Point defects in crystals that contain indium: change in volume per atom and distance to the site's neighbours

We calculated the change in volume per atom and distance to the site's neighbours of 8 point defects in crystals that contain indium. The method was CHGNet 0.3.0. The program was the chgnet package. The results are collected in the table below.

```
crystal    crystal structure                                                                defect  change in volume (%)  mean distance to neighbours (Å)
In2S3                   R-3c                                                                 25% Y                 2.629                             2.75
ScInN2                  P3m1                                            Ge-doped, cell of 36 atoms                −0.719                             2.14
V2In2S3O3                 C2                                                              11.1% Cl                 1.272                             2.80
In7As4P3                  R3                                            Se-doped, cell of 28 atoms                 1.616                             2.81
InSb             zinc blende                                                                25% Gd                 2.783                             3.00
Ga5InN6                 P3m1                                                               5.56% C                 0.929                             1.97
InAlN2                  P3m1  Si-doped, +1.5% biaxial strain in the (0001) plane, cell of 36 atoms                −2.149                             1.80
In2CS                   P3m1                      5.56% Sn, +1% biaxial strain in the (0001) plane                −0.119                             2.16
```

- The distance to the site's neighbours is largest for InSb with 25% Gd. Its value is 3.00 Å. The distance to the site's neighbours is smallest for Si-doped InAlN2. Its value is 1.80 Å.
- Now compare the change in volume per atom with the distance to the site's neighbours. Crystals with a larger change in volume per atom mostly have a larger distance to the site's neighbours as well. This is a tendency, not a strict rule.
- Take In2S3 with 25% Y and V2In2S3O3 with 11.1% Cl as a counterexample. Their change in volume per atom values are 2.629 % and 1.272 %. Their distance to the site's neighbours values are 2.75 Å and 2.80 Å. So In2S3 with 25% Y has the larger change in volume per atom, but its distance to the site's neighbours is smaller.
- Some crystals contain nitrogen. There are 3 of them. On average, their distance to the site's neighbours is 1.97 Å. For the others, the average is 2.70 Å.